For 14 crystals that contain hydrogen we now have band gap and mean nearest-neighbour distance, calculated at the PBEsol level in VASP. They are all in the table.

```
crystal	band gap (eV)	mean nearest-neighbour distance (Å)
TlH3 (ReO3 type)	0.0	1.9458
Rb2PtH6 (Fm-3m)	3.9	1.9498
Hf2Te2H3F (Fmmm)	0.0	2.1601
SrCeH6 (R-3m)	0.0	2.1199
CuH (wurtzite)	0.6	1.7113
K2Na2H3Cl (I4/mmm)	2.5	2.5739
NiHS2 (Cmcm)	0.0	1.9244
AlGa3Si4Pb4H4 (P3m1)	0.0	2.0889
HgGeH6 (Fm-3m)	0.0	1.7393
SiH4 (Cmcm)	0.0	1.0574
Th2InH4 (I4/mcm)	0.0	2.2075
NaH2N (I-4)	2.0	1.3861
CoH3 (ReO3 type)	0.0	1.5487
Ca4H7F (P-43m)	0.9	2.3262
```

In this table, mean nearest-neighbour distance and band gap don't show any clear relation. The mean nearest-neighbour distance of K2Na2H3Cl is largest in the table at 2.5739 Å, while that of SiH4 is smallest at 1.0574 Å. With mean nearest-neighbour distance values of 1.9458 Å and 1.9498 Å, TlH3 and Rb2PtH6 are almost level, yet their band gaps differ clearly (0.0 eV against 3.9 eV).

Band gaps calculated with PBEsol are usually smaller than measured ones. Calculations of this kind don't show whether all of these crystals can be made, and some exist only on paper.